Crystals that contain carbon and their shear modulus, Fermi velocity, elastic constant C11 and elastic constant C44

The calculations used AM05 in SIESTA and cover 7 crystals that contain carbon. For each, the table gives the shear modulus, Fermi velocity, elastic constant C11 and elastic constant C44.

| crystal | structure | shear modulus (GPa) | mean Fermi velocity (×10⁵ m/s) | C11 (GPa) | C44 (GPa) |
|---|---|---|---|---|---|
| ZrC | rock salt | 173 | 5.6 | 505 | 156.63 |
| Zr2BC | R-3m | 118 | 5.7 | 349 | 153.78 |
| TaNbC2 | P4/mmm | 213 | 8.7 | 601 | 172.83 |
| NbC | rock salt | 218 | 8.2 | 724 | 173.62 |
| MoC | rock salt | 174 | 6.0 | 750 | 121.71 |
| TaMoC2 | P4/mmm | 209 | 7.1 | 626 | 161.36 |
| VC | rock salt | 228 | 4.9 | 702 | 197.79 |

In this table, the Fermi velocity and the shear modulus show no clear relation. TaNbC2 shows the highest Fermi velocity, 8.7 ×10⁵ m/s. At the other end, VC has the lowest Fermi velocity, 4.9 ×10⁵ m/s.